**Selected point defects in crystals that contain sulfur and their calculated change in volume per atom and distance to the site's neighbours**

Listed below are 10 point defects in crystals that contain sulfur together with their change in volume per atom and distance to the site's neighbours. These quantities were computed with PBE+D3(BJ), and the calculations were run in GPAW.

| crystal | crystal structure | defect | change in volume (%) | mean distance to neighbours (Å) |
|---|---|---|---|---|
| Al4TeSe2S | P3m1 | P-doped, cell of 32 atoms | -1.86 | 2.33 |
| Ga4Se3S | P3m1 | 25% Si | -0.41 | 2.40 |
| TiS3 | P2_1/m | 16.7% Cl, +0.75% biaxial strain in the (001) plane | -0.11 | 2.43 |
| SnSeS | P3m1 | Nb-doped, cell of 24 atoms | -0.90 | 2.51 |
| TaMoSeS3 | P3m1 | Sc-doped, cell of 24 atoms | 1.56 | 2.52 |
| TaNbS4 | P6_3/mmc | 4.17% As | -0.53 | 2.60 |
| SnS2 | CdI2 type | Sb-doped, −2.4% biaxial strain in the (0001) plane, cell of 27 atoms | -0.06 | 2.60 |
| Zr2Sn2SeS7 | P3m1 | 16.7% Sb | 0.20 | 2.63 |
| MoSeS | Cm | 25% Br | 2.54 | 2.66 |
| WMoTe2S2 | P3m1 | 25% Br | 2.83 | 2.70 |

- The change in volume per atom ranges from -1.86 % for P-doped Al4TeSe2S to 2.83 % for WMoTe2S2 with 25% Br.
- As a rule, though with some deviations, the crystals whose distance to the site's neighbours is larger are also those whose change in volume per atom is larger.
- A counterexample is provided by Nb-doped SnSeS and Ga4Se3S with 25% Si. With a distance to the site's neighbours of 2.51 Å, Nb-doped SnSeS exceeds the 2.40 Å of Ga4Se3S with 25% Si in this respect, yet its change in volume per atom is smaller: -0.90 %, as opposed to -0.41 % for Ga4Se3S with 25% Si.
- Although the distance to the site's neighbours of Nb-doped SnSeS (2.51 Å) is close to that of Sc-doped TaMoSeS3 (2.52 Å), the two crystals differ markedly in change in volume per atom: -0.90 % against 1.56 %.
- A comparison of averages gives a mean change in volume per atom of 2.31 % for the 3 crystals that contain molybdenum, against -0.52 % for all other entries.